The table below lists the band gap and formation energy of 9 crystals of space group Pmc2_1 that contain oxygen, all calculated with PBEsol in VASP.

```
crystal     band gap (eV)  formation energy (eV/atom)
BaSrHf2O6            3.57                       −3.49
Mg3ZnSi2O8           4.13                       −2.71
CdTiO3               2.37                       −2.34
MgCuO2               0.00                       −1.52
HgSiH2O4             0.82                       −1.42
Mn2SO3               0.24                       −1.34
ZnCdO2               0.00                       −1.25
InCuSnO4             0.00                       −1.23
CdCuO2               0.00                       −0.69
```

Taken separately, the 3 crystals that contain copper average 0.00 eV in band gap, and the rest average 1.85 eV. In general, a larger band gap goes along with a lower formation energy in this set. Mn2SO3 and MgCuO2 go against this: Mn2SO3 has the larger band gap of the two (0.24 eV against 0.00 eV), yet its formation energy is higher (−1.34 eV/atom against −1.52 eV/atom).